Crystals of space group Imm2 that contain tellurium: lattice parameter a and lattice parameter b

This table lists the lattice parameter a and lattice parameter b of 9 crystals of space group Imm2 that contain tellurium. The values were calculated with rev-vdW-DF2 in VASP 6.6.1.

```
crystal,a (Å),b (Å)
WMoTe3Se,3.478,27.7773
Ti3WTe8,3.663,27.3685
Nb3WTe8,3.634,27.6670
Hf3WTe8,3.776,27.7935
Mo2Te3S,3.436,27.9967
Mo2TeSe3,3.361,26.7303
Sn2Te3Se,4.103,23.7247
Re3WTe8,3.456,27.6404
Zr3WTe8,3.790,27.8467
```

I could not find a clear trend between the lattice parameter b and the lattice parameter a in this table.